## Results for crystals of space group P6_3/mmc that contain lead: mean nearest-neighbour distance and formation energy

This entry gives the calculated mean nearest-neighbour distance and formation energy for 6 crystals of space group P6_3/mmc that contain lead, obtained with PBEsol in VASP. The mean atomic mass does not come from the calculations. It follows from the formula.

```
crystal  mean atomic mass (u)  mean nearest-neighbour distance (Å)  formation energy (eV/atom)
TaPbS2                    113                                2.572                     -0.9397
Mg2PtPb                   113                                2.727                     -0.3864
NbPbS2                     91                                2.567                     -0.9833
VPbS2                      81                                2.480                     -0.8316
RuPbO3                     71                                2.103                     -1.0282
Na2MgPb                    69                                3.132                     -0.1575
```

A larger mean nearest-neighbour distance generally goes along with a higher formation energy in this table, although the trend is not strict. Against the trend, the formation energy of TaPbS2 is lower than that of VPbS2, -0.9397 eV/atom against -0.8316 eV/atom, although its mean nearest-neighbour distance is larger, 2.572 Å against 2.480 Å. In the series VPbS2 2.480 Å, NbPbS2 2.567 Å, TaPbS2 2.572 Å, one element moves down its group of the periodic table, and the mean nearest-neighbour distance rises at each step.